### Point defects in crystals that contain yttrium compared by gap between filled and empty levels, change in volume per atom and distance to the site's neighbours

The table covers 16 point defects in crystals that contain yttrium. Each row gives gap between filled and empty levels, change in volume per atom and distance to the site's neighbours as calculated with HSE06, using the unnamed code.

| crystal | crystal structure | defect | gap between filled and empty levels (eV) | change in volume (%) | mean distance to neighbours (Å) |
|---|---|---|---|---|---|
| Y3TaO7 | Cmcm | La-doped, cell of 44 atoms | 5.2 | 1.106 | 2.54 |
| BaY2O4 | spinel | Ca-doped, cell of 56 atoms | 4.9 | −1.272 | 2.32 |
| YVO4 | I4_1/a | Ta-doped, cell of 24 atoms | 4.6 | 1.697 | 1.86 |
| Y2O3 | Ia-3 | Se-doped, cell of 40 atoms | 4.4 | 2.889 | 2.67 |
| YCuO2 | R-3m | S-doped, cell of 52 atoms | 3.9 | 1.768 | 2.02 |
| Y2ZnNiO6 | R-3 | Cd-doped, cell of 40 atoms | 2.4 | 3.628 | 2.22 |
| YAl3B4O12 | R32 | Ge-doped, cell of 40 atoms | 2.3 | 2.760 | 1.73 |
| Y2Si2O7 | C2/m | B-doped, cell of 33 atoms | 2.3 | −1.652 | 1.49 |
| BaYCuS3 | Cmcm | Ag-doped, cell of 36 atoms | 2.2 | 0.895 | 2.52 |
| YTaO4 | C2/c | 25% Mo | 2.0 | −0.199 | 1.86 |
| YN | rock salt | As-doped, cell of 54 atoms | 0.8 | 2.431 | 2.63 |
| YGaO3 | Pnma | Zn-doped, cell of 40 atoms | 0.8 | 0.580 | 2.04 |
| Y2CS | R-3m | Si-doped, cell of 28 atoms | 0.2 | 3.635 | 2.73 |
| SrYCuSe3 | Cmcm | 16.7% Pd | 0.0 | −0.065 | 2.58 |
| YP5 | P2_1/m | Sr-doped, cell of 36 atoms | 0.0 | 1.486 | 3.12 |
| BaYAgTe3 | Cmcm | Bi-doped, cell of 36 atoms | 0.0 | −0.146 | 3.08 |

- Sorting by change in volume per atom does not bring the distance to the site's neighbours into any clear order in this set.
- The change in volume per atom is largest for Si-doped Y2CS, at 3.635 %, and smallest for B-doped Y2Si2O7, at −1.652 %.
- The crystals that contain barium (3 of them) have a mean change in volume per atom of −0.174 %, the others one of 1.543 %.